**Crystals that contain silicon: mean nearest-neighbour distance, Young's modulus and formation energy**

UPET was used with PET-OMat-S to calculate mean nearest-neighbour distance, Young's modulus and formation energy. The calculations cover 8 crystals that contain silicon. The table below gives the results.

| crystal | structure | mean nearest-neighbour distance (Å) | Young's modulus (GPa) | formation energy (eV/atom) |
|---|---|---|---|---|
| Ni3PtSiGe3 | Pm | 2.38 | 137.3 | -0.369 |
| Fe3NiSi2 | Amm2 | 2.38 | 145.4 | -0.280 |
| PdIr3Si3Ge | Pm | 2.44 | 202.8 | -0.590 |
| Co3PtSi3Ge | Pm | 2.32 | 203.0 | -0.485 |
| Ti3VSi8 | Amm2 | 2.49 | 224.0 | -0.494 |
| Ru4Si3Ge | Pm | 2.46 | 251.6 | -0.466 |
| Mn5Si2 | R-3m | 2.41 | 268.0 | -0.319 |
| MoSiGe | Cmcm | 2.65 | 332.5 | -0.273 |

- The mean nearest-neighbour distance and the Young's modulus mostly rise together. Where the mean nearest-neighbour distance is larger, the Young's modulus is usually higher too.
- Compare Ti3VSi8 with Mn5Si2. The mean nearest-neighbour distance is 2.49 Å for Ti3VSi8 and 2.41 Å for Mn5Si2, so it is larger for Ti3VSi8. The Young's modulus is 224.0 GPa for Ti3VSi8 and 268.0 GPa for Mn5Si2, which is lower for Ti3VSi8.
- The Young's modulus is highest for MoSiGe (332.5 GPa) and lowest for Ni3PtSiGe3 (137.3 GPa).